# A table of change in volume per atom and density of states near the Fermi level for bismuth-doped crystals

Each row is one of 8 bismuth-doped crystals, and the columns give its change in volume per atom and density of states near the Fermi level as calculated with PBE using VASP.

| crystal | crystal structure | defect | change in volume (%) | DOS within 0.4 eV of the Fermi level (states/eV per atom) |
|---|---|---|---|---|
| CoPtO2 | R-3m | Bi-doped, cell of 28 atoms | 7.44 | 0.417 |
| SrNb2PbO6 | P4/mmm | Bi-doped, cell of 40 atoms | 0.09 | 0.399 |
| Cu2Sb | P4/nmm | Bi-doped, cell of 24 atoms | 1.24 | 0.306 |
| CoNi3Si8 | Pm-3m | Bi-doped, cell of 24 atoms | 6.23 | 0.288 |
| Si2GeC | P3m1 | Bi-doped, cell of 36 atoms | 2.30 | 0.265 |
| SbAs4 | C2/m | Bi-doped, cell of 30 atoms | 0.90 | 0.159 |
| SiGe4C5 | Cm | Bi-doped, cell of 30 atoms | 3.21 | 0.107 |
| TaN | WC type | Bi-doped, cell of 36 atoms | 2.29 | 0.101 |

Start with the extremes: the density of states near the Fermi level is highest for Bi-doped CoPtO2, at 0.417 states/eV per atom, and lowest for Bi-doped TaN, at 0.101 states/eV per atom. Compare the change in volume per atom and density of states near the Fermi level columns: no clear pattern links them. A similar change in volume per atom does not mean a similar density of states near the Fermi level. Bi-doped Si2GeC and Bi-doped TaN have a change in volume per atom of 2.30 % and 2.29 %, but a density of states near the Fermi level of 0.265 states/eV per atom and 0.101 states/eV per atom.